For 7 point defects in crystals that contain oxygen, we calculated the maximum gap near the Fermi level and maximum atomic spin moment with PBE, using ABINIT 10.8.3, and the results are collected in the table below.

\begin{tabular}{lrrrr}
\hline
crystal & crystal structure & defect & max. gap near the Fermi level (eV) & max. spin moment of an atom (μB) \\
\hline
ZnGa2O4 & spinel & Zn vacancy, cell of 27 atoms & 2.1 & 0.36 \\
Si2CO6 & C2 & H interstitial, cell of 37 atoms & 3.0 & 0.56 \\
MgTiO3 & R-3 & V-doped, cell of 40 atoms & 2.6 & 0.85 \\
LiTaO3 & R-3 & 25\% W & 3.6 & 0.62 \\
Li2CO3 & C2/c & Li vacancy, cell of 35 atoms & 5.1 & 0.14 \\
Al3GaO6 & Cm & Al vacancy (site 2 of 3), cell of 29 atoms & 3.5 & 0.50 \\
AlInO3 & R3c & F interstitial, cell of 41 atoms & 2.2 & 0.16 \\
\hline
\end{tabular}

Across these crystals, knowing the maximum atomic spin moment says little about the maximum gap near the Fermi level. The values of the maximum gap near the Fermi level span from 2.1 eV, found for the Zn vacancy in ZnGa2O4, to 5.1 eV, found for the Li vacancy in Li2CO3.